## Films with (110) faces, surface energy and maximum atomic spin moment from calculation

For 14 films with (110) faces, the surface energy and maximum atomic spin moment given below were calculated with PBE using GPAW 26.7.0.

| crystal | crystal structure | film | surface energy (J/m²) | max. spin moment of an atom (μB) |
|---|---|---|---|---|
| NiMoSi(110) | half-Heusler | 4.0 Å | 1.72 | 0.0 |
| Ta2CoMo(110) | Heusler | 4.5 Å | 2.43 | 0.0 |
| MnFeB8(110) | P2/m | 5.0 Å | 1.75 | 0.6 |
| Fe(110) | bcc | 12.0 Å | 2.48 | 2.5 |
| Rb2KCrF6(110) | Fm-3m | 9.5 Å | 0.36 | 2.7 |
| Fe3Co(110) | Fm-3m | 6.0 Å | 2.43 | 2.7 |
| Fe2CoNiB2(110) | Fmm2 | 5.4 Å | 2.40 | 2.7 |
| AlFeCo2(110) | P4/mmm | 8.1 Å | 2.16 | 2.8 |
| FeNi(110) | P4/mmm | 7.1 Å | 2.37 | 2.9 |
| MnFe2Co(110) | P4mm | 8.0 Å | 2.55 | 3.0 |
| MnGa(110) | P4/mmm | 5.8 Å | 1.43 | 3.2 |
| MnGaFePt(110) | F-43m | 6.3 Å | 1.61 | 3.5 |
| MnFeNi2(110) | P4/mmm | 5.6 Å | 2.03 | 3.8 |
| MnCo2Pd(110) | P4mm | 7.8 Å | 2.12 | 3.9 |

The surface energy ranges from 0.36 J/m² for Rb2KCrF6(110) to 2.55 J/m² for MnFe2Co(110). Across the table, surface energy does not follow maximum atomic spin moment in any evident way.